**Crystals of space group R3m: calculated bulk modulus, elastic constant C44 and elastic constant C33**

The table below lists the bulk modulus, elastic constant C44 and elastic constant C33 of 13 crystals of space group R3m. All values were calculated with rigid-ion Morse in LAMMPS 22 Jul 2025.

| crystal | bulk modulus (GPa) | C44 (GPa) | C33 (GPa) |
|---|---|---|---|
| ScZnAlO4 | 201.19 | 78 | 292.0 |
| CaZnFe4O8 | 181.13 | 51 | 292.5 |
| CaMgFe4O8 | 173.92 | 48 | 283.1 |
| Mg3Al2O6 | 172.10 | 35 | 292.8 |
| MgSc2O4 | 161.76 | 65 | 226.1 |
| MgZn6O7 | 146.79 | 32 | 236.4 |
| MgZn4O5 | 144.88 | 31 | 233.7 |
| Mg2Zn5O7 | 142.03 | 31 | 229.5 |
| Mg2Zn3O5 | 138.53 | 30 | 224.4 |
| Mg3Zn4O7 | 137.62 | 30 | 223.1 |
| MgZnO2 | 135.45 | 29 | 219.8 |
| MgCoO2 | 119.70 | 28 | 199.4 |
| MgCo4O5 | 119.13 | 28 | 199.7 |

There is a general tendency for the elastic constant C44 to be higher where the bulk modulus is higher. The trend does not hold for CaMgFe4O8 and MgSc2O4. Although the bulk modulus of CaMgFe4O8 is higher (173.92 GPa compared with 161.76 GPa), its elastic constant C44 of 48 GPa is lower than the 65 GPa of MgSc2O4. Whether all of these crystals can be made is a question that calculations of this kind do not answer. Some of them exist only on paper.